## Computed work function and surface energy of films with (0001) faces

This table lists the work function and surface energy of 17 films with (0001) faces. All values were calculated with PBEsol in VASP 6.6.1.

| crystal | crystal structure | film | work function (eV) | surface energy (J/m²) |
|---|---|---|---|---|
| Na3Bi(0001) | P6_3/mmc | 19.3 Å | 2.9 | 0.267 |
| Mg3Sn(0001) | P6_3/mmc | 15.6 Å | 3.7 | 0.564 |
| MoPb2(0001) | P6_222 | 10.1 Å | 3.8 | 0.150 |
| HgSn3(0001) | P6_3/mmc | 8.2 Å | 3.9 | 0.401 |
| RbMo3Te3(0001) | P6_3/m | 6.9 Å | 4.1 | 0.799 |
| Nb3Te4(0001) | P6_3/m | 3.6 Å | 4.3 | 0.612 |
| CrSi2(0001) | P6_422 | 6.3 Å | 4.3 | 2.181 |
| Ti3Sn(0001) | P6_3/mmc | 9.4 Å | 4.4 | 1.731 |
| HfCu2P2(0001) | P-3m1 | 18.3 Å | 4.5 | 0.747 |
| Te(0001) | P3_121 | 14.0 Å | 4.7 | 0.632 |
| In2Pt3(0001) | P6_3/mmc | 13.7 Å | 4.9 | 1.181 |
| Cu(0001) | hcp | 4.2 Å | 4.9 | 1.597 |
| CuAu2(0001) | P-3m1 | 13.2 Å | 5.0 | 0.800 |
| Co(0001) | hcp | 9.9 Å | 5.1 | 2.538 |
| Co3Mo(0001) | P6_3/mmc | 8.1 Å | 5.2 | 3.022 |
| Ni(0001) | hcp | 10.0 Å | 5.2 | 2.207 |
| Rh3W(0001) | P6_3/mmc | 8.7 Å | 5.4 | 2.801 |

The work function spans a range from 2.9 eV for Na3Bi(0001) to 5.4 eV for Rh3W(0001). In most cases a larger work function goes with a higher surface energy. Take CuAu2(0001) and CrSi2(0001). The work function of CuAu2(0001) is larger, 5.0 eV against 4.3 eV. But its surface energy is lower, 0.800 J/m² against 2.181 J/m². The mean work function is 4.0 eV for the 3 crystals that contain tin. It is 4.6 eV for all the others.